The table covers 12 crystals of space group P-4m2. Their mean nearest-neighbour distance, Poisson's ratio, elastic constant C13 and elastic constant C11 were obtained from calculations with PET-MAD-S 1.6 in UPET 0.3.1.

| crystal | mean nearest-neighbour distance (Å) | Poisson's ratio | C13 (GPa) | C11 (GPa) |
|---|---|---|---|---|
| MoSiC2 | 1.933 | 0.37 | 169.72 | 273 |
| BeHgS2 | 2.254 | 0.31 | 62.63 | 123 |
| GaInAs2 | 2.520 | 0.27 | 44.41 | 106 |
| MgCu2Se2 | 2.518 | 0.32 | 51.04 | 104 |
| CdZnS2 | 2.397 | 0.35 | 58.90 | 103 |
| Ge3Sn | 2.535 | 0.27 | 39.47 | 97 |
| Al3Ga3Cd2 | 2.931 | 0.41 | 53.76 | 95 |
| InBSb2 | 2.468 | 0.29 | 46.57 | 94 |
| MgHgS2 | 2.484 | 0.37 | 50.49 | 86 |
| InAlSb2 | 2.721 | 0.29 | 36.14 | 81 |
| AlInBi2 | 2.808 | 0.28 | 31.82 | 74 |
| MgZnCd2Te4 | 2.756 | 0.33 | 33.23 | 64 |

Where the mean nearest-neighbour distance is larger, the elastic constant C13 is usually lower. Compare Al3Ga3Cd2 and GaInAs2: mean nearest-neighbour distance 2.931 Å and 2.520 Å, elastic constant C13 53.76 GPa and 44.41 GPa. Despite the larger mean nearest-neighbour distance, Al3Ga3Cd2 has the higher elastic constant C13.